## Worked example with crystals that contain iron and their elastic constant C12 and shear modulus

In this example we computed the elastic constant C12 and shear modulus of 15 crystals that contain iron. Every calculation used MACE-MPA-0 and was run in MACE.

\begin{tabular}{lrr}
\hline
crystal & C12 (GPa) & shear modulus (GPa) \\
\hline
MnFeCo2Ni4 (P-4m2) & 129.3 & 97.70 \\
Zn3FeNi3Ge (P4mm) & 115.4 & 42.15 \\
Fe4Ni7Pt5 (P-4m2) & 172.0 & 94.11 \\
Fe2Co3Ni3 (P-4m2) & 137.1 & 87.09 \\
GaFe3N (Pm-3m) & 125.2 & 71.68 \\
FeNi3S8 (R-3) & 72.4 & 66.27 \\
FeCoSn2 (P6/mmm) & 101.3 & 63.96 \\
Fe7CoNi5Pd (P4mm) & 68.1 & 72.27 \\
TiFeNi3Pt3 (P-4m2) & 175.0 & 98.02 \\
Al4FeHgSe8 (F-43m) & 57.2 & 22.11 \\
Fe4Si3C (R3) & 100.9 & 80.69 \\
InFeCo2 (P4/mmm) & 110.8 & 73.37 \\
VFe3N (Pm-3m) & 130.3 & 95.46 \\
Fe2SnPb (P-6m2) & 81.9 & 45.74 \\
Ti2MnAl2FePd2 (P-4m2) & 70.6 & 60.56 \\
\hline
\end{tabular}

As a rule, a higher shear modulus went along with a higher elastic constant C12 in this table. The rule was a tendency, and it had exceptions. The trend did not hold for every pair. Fe7CoNi5Pd had the higher shear modulus (72.27 GPa against 42.15 GPa), yet its elastic constant C12 (68.1 GPa) was lower than that of Zn3FeNi3Ge (115.4 GPa). Two crystals with nearly equal shear modulus were GaFe3N and Fe7CoNi5Pd (71.68 GPa and 72.27 GPa). Even so, the elastic constant C12 of GaFe3N was 125.2 GPa and that of Fe7CoNi5Pd was 68.1 GPa. The highest elastic constant C12 in the table belonged to TiFeNi3Pt3, with 175.0 GPa, and the lowest to Al4FeHgSe8, with 57.2 GPa.